Computed minimum direct gap and effective hole mass of crystals of space group R3

The minimum direct gap and effective hole mass shown here were obtained from PBE calculations in GPAW for 12 crystals of space group R3. All crystals had first been relaxed with PBEsol, and these structures were then used for the calculations.

\begin{tabular}{lrr}
\hline
crystal & minimum direct gap (eV) & hole mass (mₑ) \\
\hline
Cd2GeSnO6 & 0.912 & 2.025 \\
V2AgHO6 & 1.071 & 1.679 \\
Na2NbBiO6 & 1.638 & 3.676 \\
Al2GaInS6 & 1.835 & 0.649 \\
Li7VO6 & 1.835 & 1.089 \\
MgZnSn2O6 & 2.150 & 2.049 \\
Zn2SiSnO6 & 2.532 & 2.134 \\
MgZnGe2O6 & 3.159 & 2.253 \\
AlGaBi2O6 & 3.168 & 1.718 \\
Li2TiMoO6 & 3.181 & 1.976 \\
LiNb2HO6 & 3.238 & 1.748 \\
MgZnSi2O6 & 4.793 & 2.229 \\
\hline
\end{tabular}

MgZnSi2O6 came out with the largest minimum direct gap, 4.793 eV, and Cd2GeSnO6 with the smallest minimum direct gap, 0.912 eV. No clear relation between effective hole mass and minimum direct gap could be seen in this table.